This table lists the surface energy, band gap and mean nearest-neighbour distance of 9 films with (11-20) faces that contain selenium. All values were calculated with PBEsol in VASP 6.6.1.

```
crystal,crystal structure,film,surface energy (J/m²),band gap (eV),mean nearest-neighbour distance (Å)
TaInSe2(11-20),P-6m2,6.8 Å,0.94,0.0,2.62
Bi4Te2Se(11-20),R-3m,8.8 Å,0.50,0.0,2.91
NaSbTeSe(11-20),R3m,6.3 Å,0.49,0.6,2.77
SnPbSeS(11-20),P3m1,6.2 Å,0.40,0.7,2.62
Zn2SeS(11-20),P3m1,3.9 Å,0.34,3.0,2.27
Zn2CdSeS2(11-20),P3m1,7.9 Å,0.32,1.9,2.34
CdPbSeS(11-20),R3m,4.1 Å,0.25,1.8,2.57
Cd2TeSe(11-20),P3m1,4.4 Å,0.23,2.2,2.61
ZrHfSe4(11-20),R-3m,9.9 Å,0.01,0.0,2.61
```

Which crystal has the largest mean nearest-neighbour distance? It is Bi4Te2Se(11-20), at 2.91 Å. The smallest belongs to Zn2SeS(11-20), at 2.27 Å. Now compare mean nearest-neighbour distance and band gap. Crystals with a larger mean nearest-neighbour distance mostly have a smaller band gap. This is a tendency, not a strict rule. Here is a case that breaks the rule. NaSbTeSe(11-20) has a mean nearest-neighbour distance of 2.77 Å, ZrHfSe4(11-20) one of 2.61 Å. So the mean nearest-neighbour distance is larger for NaSbTeSe(11-20). Its band gap is 0.6 eV, though, and that is larger than 0.0 eV for ZrHfSe4(11-20). Compare SnPbSeS(11-20) and Cd2TeSe(11-20). Their mean nearest-neighbour distance is nearly the same: 2.62 Å and 2.61 Å. Their band gap is clearly not: 0.7 eV and 2.2 eV.